Maximum zone-centre phonon frequency without LO shift and isotopically pure lattice thermal conductivity at 300 K for a set of crystals that contain oxygen

The table below lists the calculated maximum zone-centre phonon frequency without LO shift and isotopically pure lattice thermal conductivity at 300 K of 11 crystals that contain oxygen. All values were obtained with PET-MAD-S 1.6 in UPET.

```
crystal,"max. phonon at Γ, no LO shift (cm⁻¹)","lattice thermal conductivity at 300 K, single isotopes (W/(m K))"
CaMoO4 (I4_1/a),863,3.4
TiO2 (I4_1/amd),603,8.6
CdO2 (Pa-3),903,9.5
GaInAg2O4 (P-3m1),657,10.6
Hf2N2O (I4/mmm),770,18.3
ZnCdO2 (P-4m2),503,21.9
LiCoO2 (R-3m),601,24.7
Li2O (antifluorite),563,28.5
MgZnO2 (Pmc2_1),559,34.9
Si3GeO8 (Cmmm),913,45.4
SiO2 (rutile),932,76.1
```

For these crystals, knowing the isotopically pure lattice thermal conductivity at 300 K says little about the maximum zone-centre phonon frequency without LO shift. Among these crystals, SiO2 has the highest isotopically pure lattice thermal conductivity at 300 K (76.1 W/(m K)), while CaMoO4 has the lowest (3.4 W/(m K)).